Data brief: distance to the site's neighbours and maximum gap near the Fermi level of point defects in crystals that contain tungsten

This brief covers 9 point defects in crystals that contain tungsten. Their distance to the site's neighbours and maximum gap near the Fermi level were calculated with PBEsol, run in the unnamed plane-wave code.

```
crystal   crystal structure                             defect  mean distance to neighbours (Å)  max. gap near the Fermi level (eV)
Mg3WN4               Pmn2_1         Ta-doped, cell of 32 atoms                             1.94                                 3.4
BaCaW2O8                I-4         In-doped, cell of 48 atoms                             2.55                                 1.9
WS2                       –  As-doped, sheet, cell of 36 atoms                             2.56                                 1.8
ZnWO4                  P2/c                            12.5% N                             2.03                                 1.7
WO3                  P2_1/c         Bi-doped, cell of 32 atoms                             2.07                                 1.4
WMoTe4                    –  As-doped, sheet, cell of 36 atoms                             2.55                                 1.1
Ag2WSe4                   –  Nb-doped, sheet, cell of 28 atoms                             2.43                                 1.1
WMoO6                  P4mm         Nb-doped, cell of 32 atoms                             1.93                                 0.5
WMoO4                     –  Ru-doped, sheet, cell of 36 atoms                             2.18                                 0.4
```

Sorting by distance to the site's neighbours does not bring the maximum gap near the Fermi level into any clear order. Of all the entries, As-doped WS2 has the largest distance to the site's neighbours, at 2.56 Å. The smallest distance to the site's neighbours, 1.93 Å, is found for Nb-doped WMoO6.